Point defects in crystals that contain tungsten: maximum shift of a host atom, outward shift of the neighbours and maximum gap near the Fermi level

For 12 point defects in crystals that contain tungsten we calculated the maximum shift of a host atom, outward shift of the neighbours and maximum gap near the Fermi level with PBE+D3(BJ) in VASP 6.6.1, and the table collects those values.

| crystal | crystal structure | defect | max. shift of a host atom (Å) | mean outward shift of neighbours (Å) | max. gap near the Fermi level (eV) |
|---|---|---|---|---|---|
| WMoS4 | R3m | W-on-Mo antisite, cell of 24 atoms | 0.0 | 0.0 | 0.84 |
| WMo3Se4S4 | P3m1 | Se vacancy (site 1 of 4), cell of 35 atoms | 0.0 | 0.0 | 0.38 |
| WMo3Se5S3 | P3m1 | S-on-Se antisite (site 5 of 5), cell of 36 atoms | 0.0 | 0.0 | 0.44 |
| WMoSeS3 | P3m1 | S vacancy (site 2 of 3), cell of 23 atoms | 0.0 | 0.0 | 0.20 |
| WS2 | P6_3/mmc | S vacancy, −1.5% biaxial strain in the (0001) plane, cell of 23 atoms | 0.1 | 0.0 | 0.54 |
| WMoSe3S | P3m1 | S vacancy, cell of 23 atoms | 0.1 | 0.0 | 0.47 |
| W4Se7S | P3m1 | Se vacancy (site 6 of 7), cell of 35 atoms | 0.1 | -0.1 | 0.30 |
| WMo2Se3S3 | Cm | S vacancy (site 1 of 3), cell of 26 atoms | 0.1 | 0.0 | 0.40 |
| W2Mo2SeS7 | Cm | S vacancy (site 1 of 7), cell of 23 atoms | 0.1 | 0.0 | 0.50 |
| WMoTeSe3 | P3m1 | Se vacancy (site 3 of 3), cell of 23 atoms | 0.1 | -0.1 | 0.44 |
| W2TeS3 | P3m1 | S vacancy (site 2 of 3), cell of 23 atoms | 0.1 | -0.1 | 0.46 |
| W3MoSe7S | P3m1 | Se vacancy (site 2 of 7), cell of 35 atoms | 0.1 | -0.1 | 0.49 |

If you try to match maximum gap near the Fermi level against maximum shift of a host atom, nothing systematic comes out here. Among these crystals, the W-on-Mo antisite in WMoS4 has the largest maximum gap near the Fermi level, 0.84 eV, while the S vacancy in WMoSeS3 has the smallest, 0.20 eV. Take the 9 crystals that contain selenium. Their mean maximum gap near the Fermi level is 0.40 eV. For the remaining crystals it's 0.61 eV.